## Band gap, density, lattice parameter c and mean nearest-neighbour distance for crystals of space group P-31c

The table gives band gap, density, lattice parameter c and mean nearest-neighbour distance for 6 crystals of space group P-31c, calculated with PBEsol in the unnamed plane-wave code.

\begin{tabular}{lrrrr}
\hline
crystal & band gap (eV) & density (g/cm³) & c (Å) & mean nearest-neighbour distance (Å) \\
\hline
Na3CrI6 & 1.457 & 4.14 & 13.50 & 2.852 \\
Na3CrBr6 & 1.673 & 3.53 & 12.57 & 2.627 \\
Na3CrCl6 & 1.883 & 2.32 & 11.93 & 2.467 \\
Hf6O & 0.000 & 13.64 & 10.11 & 2.245 \\
Na3CrF6 & 2.454 & 2.87 & 10.03 & 2.019 \\
Ti6NO & 0.000 & 4.95 & 9.37 & 2.070 \\
\hline
\end{tabular}

The tendency is for the lattice parameter c to be larger in crystals whose mean nearest-neighbour distance is larger. Not every pair follows the tendency. Ti6NO has a larger mean nearest-neighbour distance than Na3CrF6 (2.070 Å and 2.019 Å), but its lattice parameter c is smaller (9.37 Å and 10.03 Å). The lattice parameter c ranges from 9.37 Å for Ti6NO to 13.50 Å for Na3CrI6.